## Calculated defect formation energy, gap between filled and empty levels, maximum shift of a host atom and outward shift of the neighbours for point defects in crystals that contain oxygen

This covers 18 point defects in crystals that contain oxygen. The defect formation energy, gap between filled and empty levels, maximum shift of a host atom and outward shift of the neighbours in the table were all obtained from PBEsol calculations in VASP.

```
crystal,crystal structure,defect,defect formation energy (eV),gap between filled and empty levels (eV),max. shift of a host atom (Å),mean outward shift of neighbours (Å)
Ba3ZrSn2O9,P4/mmm,"Zr-on-Sn antisite, cell of 30 atoms",-5.626,2.738,0.03,0.01
ScBiSO2,P-6m2,"Sc-on-Bi antisite, cell of 30 atoms",-5.471,1.782,0.17,-0.13
AlGaIn2O6,R3,"Ga-on-In antisite (site 2 of 2), cell of 40 atoms",-0.555,2.125,0.16,-0.11
Ir2Pb2O7,Fd-3m,"O vacancy (4-fold site), cell of 43 atoms",0.670,0.000,0.21,-0.09
AgReO4,I4_1/a,"Ag vacancy, cell of 23 atoms",1.226,0.000,0.27,0.10
Ca6GeSnO2,Fm-3m,"Ca vacancy, cell of 29 atoms",2.316,0.000,0.25,0.13
MgZn4CdO6,Pmm2,"O vacancy (next to 1 Cd and 3 Zn), cell of 23 atoms",3.329,1.034,0.44,-0.17
Si3SnO8,Immm,"O vacancy (site 2 of 3), cell of 35 atoms",3.857,2.979,0.82,-0.18
MgZnGe2O6,R3,"Zn-on-Ge antisite (site 2 of 2), cell of 40 atoms",4.448,0.178,0.15,0.10
MgZn3O4,Pm-3m,"O vacancy (next to 2 Mg and 4 Zn), cell of 31 atoms",4.793,1.425,0.13,-0.06
MgZn2O3,Pmm2,"O vacancy (site 4 of 4), cell of 23 atoms",4.886,1.029,0.21,-0.09
SrTiO3,cubic perovskite,"Ti-on-Sr antisite, cell of 40 atoms",4.986,0.000,0.06,-0.06
ZrHf2TiO8,Pm,"O vacancy (next to 3 Hf and 1 Zr), cell of 23 atoms",6.315,0.436,0.09,0.01
ScAlCu2O4,P2/m,"Al vacancy, cell of 31 atoms",8.438,0.000,0.39,0.33
Ba2MgWO6,Fm-3m,"Ba vacancy, cell of 29 atoms",9.188,0.000,0.08,0.04
YTaSi2O8,I-4m2,"Si vacancy (site 2 of 2), cell of 35 atoms",10.992,2.011,0.52,-0.26
Ti3PbO8,Cmmm,"Ti vacancy (site 1 of 2), cell of 23 atoms",15.065,0.000,0.37,0.23
ZrHfO4,P2_1/m,"Zr vacancy, cell of 23 atoms",16.797,0.000,0.48,0.18
```

At the top end for outward shift of the neighbours is the Al vacancy in ScAlCu2O4 with 0.33 Å. At the bottom is the Si vacancy in YTaSi2O8 with −0.26 Å. As a rule, a larger gap between filled and empty levels goes along with a smaller outward shift of the neighbours in this table, though it doesn't hold for every pair. The Zr-on-Sn antisite in Ba3ZrSn2O9 and the O vacancy in MgZn4CdO6 go against it. The gap between filled and empty levels of the Zr-on-Sn antisite in Ba3ZrSn2O9 is larger than that of the O vacancy in MgZn4CdO6 (2.738 eV and 1.034 eV), but the outward shift of the neighbours of the Zr-on-Sn antisite in Ba3ZrSn2O9 is larger: 0.01 Å compared with −0.17 Å. Note on the defects: they are neutral, and the reference for added or removed atoms is the pure elements.